Crystals of space group Cm: formation energy and volume per atom

This entry collects calculated values of the formation energy and volume per atom for 19 crystals of space group Cm. All calculations were carried out in GPAW at the LDA level.

```
crystal,formation energy (eV/atom),volume per atom (Å³)
ZnGaCuSe3,-0.518,21.16
SiGe18Sn,0.024,22.70
AlGa2In2BAs6,-0.157,22.06
MgZnO2,-2.318,11.34
GaAlAs2,-0.382,22.34
Sc2TiSiO7,-3.553,11.85
Al2In2As3P,-0.332,24.04
TaReWAsP2,-0.405,14.73
Ba2Sr2CaO5,-2.938,17.35
Mg6Sb3As,-0.447,23.78
Ba2Mg4BiAs3,-0.879,27.31
MgZn2S3,-1.099,19.55
AlGa2InSb2As2,-0.209,26.21
Cs2Ge2I3Br3,-1.286,35.24
AlGa2InSb3As,-0.148,27.68
Al3Ga2As2P3,-0.471,20.96
GeSiC2,0.068,10.92
Zn3Al3As2PS3,-0.709,20.02
AlIn2B3As6,0.080,18.78
```

- With 0.080 eV/atom, AlIn2B3As6 shows the highest formation energy of the set, while Sc2TiSiO7, with −3.553 eV/atom, shows the lowest.
- Comparing the formation energy with the volume per atom across the table reveals no evident trend.
- For the subset of 3 crystals that contain oxygen, the average formation energy amounts to −2.936 eV/atom, whereas the other crystals give an average of −0.429 eV/atom.